**Computed band gap, minimum optical phonon frequency and density of crystals of space group R-3m**

We calculated band gap, minimum optical phonon frequency and density for 12 crystals of space group R-3m with optB88-vdW in SIESTA, and the results are collected in the table below.

| crystal | band gap (eV) | min. optical phonon at Γ (cm⁻¹) | density (g/cm³) |
|---|---|---|---|
| AuO2 | 0.0 | 309 | 9.94 |
| CaCN2 | 3.6 | 256 | 2.27 |
| MgCN2 | 3.5 | 255 | 2.40 |
| SrCN2 | 3.2 | 214 | 3.05 |
| CdCN2 | 2.2 | 203 | 4.66 |
| HfNCl | 2.1 | 105 | 7.34 |
| SnCN2 | 0.6 | 85 | 3.92 |
| Ba2N | 0.0 | 66 | 4.81 |
| HfIN | 0.8 | 62 | 8.36 |
| AlCu2Ag | 0.0 | 43 | 7.68 |
| GeBi2Te4 | 0.6 | 32 | 6.97 |
| PbI2 | 2.3 | 17 | 5.94 |

Sorting by band gap mostly sorts by density in reverse: crystals with a larger band gap generally show a lower density. Compare HfIN with Ba2N: HfIN has the larger band gap, 0.8 eV against 0.0 eV, and still its density is higher, 8.36 g/cm³ against 4.81 g/cm³.